### Crystals of space group R-3 that contain oxygen: density, birefringence and lattice parameter a

What follows is a table of 11 crystals of space group R-3 that contain oxygen. The density, birefringence and lattice parameter a in it were calculated at the PBE level with VASP.

```
crystal   density (g/cm³)  birefringence, extraordinary less ordinary index   a (Å)
MgSnB2O6            4.355                                             -0.16  4.7660
MgSiO3              3.686                                             -0.04  4.7818
MgGeO3              4.777                                             -0.10  5.0095
BaTiB2O6            4.023                                             -0.28  5.0716
TiZnO3              5.014                                             -0.25  5.1261
CdTiO3              5.643                                             -0.16  5.3026
MgSnO3              5.422                                             -0.10  5.3284
CaTiO3              3.631                                             -0.26  5.3312
NaSbO3              4.703                                             -0.24  5.3846
Y2AlGaO6            5.659                                             -0.07  5.4024
K2SnH6O6            3.012                                              0.02  6.8792
```

Birefringence and lattice parameter a don't seem to be connected in any obvious way here. Among the 4 crystals that contain titanium, the mean birefringence is -0.24. The remaining crystals give -0.10.